### The maximum gap near the Fermi level, maximum shift of a host atom and outward shift of the neighbours of gallium vacancies

What follows is a set of 7 gallium vacancies, with the maximum gap near the Fermi level, maximum shift of a host atom and outward shift of the neighbours of each worked out by calculation with PBE+D3(BJ) in GPAW.

| crystal | crystal structure | defect | max. gap near the Fermi level (eV) | max. shift of a host atom (Å) | mean outward shift of neighbours (Å) |
|---|---|---|---|---|---|
| GaSe | P-6m2 | Ga vacancy (site 2 of 2), −0.75% biaxial strain in the (0001) plane, cell of 31 atoms | 0.57 | 0.90 | -0.469 |
| Ga3InSe3S | P3m1 | Ga vacancy (site 1 of 3), cell of 31 atoms | 0.55 | 1.11 | -0.588 |
| Ga3Se2S | Cm | Ga vacancy (site 6 of 6), cell of 35 atoms | 1.22 | 1.19 | -0.303 |
| Ga2SeS | P-6m2 | Ga vacancy (next to 1 Ga and 3 Se), cell of 31 atoms | 0.78 | 1.20 | -0.554 |
| Ga3InS4 | P3m1 | Ga vacancy (site 1 of 3), cell of 31 atoms | 0.75 | 1.20 | -0.579 |
| Ga2TeSe | R3m | Ga vacancy (next to 1 Ga and 3 Te), cell of 27 atoms | 0.45 | 1.46 | -0.670 |
| Ga4SeS3 | P3m1 | Ga vacancy (site 1 of 4), cell of 31 atoms | 0.76 | 1.82 | -0.632 |

The Ga vacancy in Ga4SeS3 has the largest maximum shift of a host atom in the table, 1.82 Å, and the Ga vacancy in GaSe the smallest maximum shift of a host atom, 0.90 Å. On the whole, crystals with a larger outward shift of the neighbours have a smaller maximum shift of a host atom, though the rule is not strict. The comparison of the Ga vacancy in Ga2SeS with the Ga vacancy in Ga3InSe3S goes against the trend. With -0.554 Å to -0.588 Å, the Ga vacancy in Ga2SeS has the larger outward shift of the neighbours, but with 1.20 Å to 1.11 Å, its maximum shift of a host atom is the larger of the two.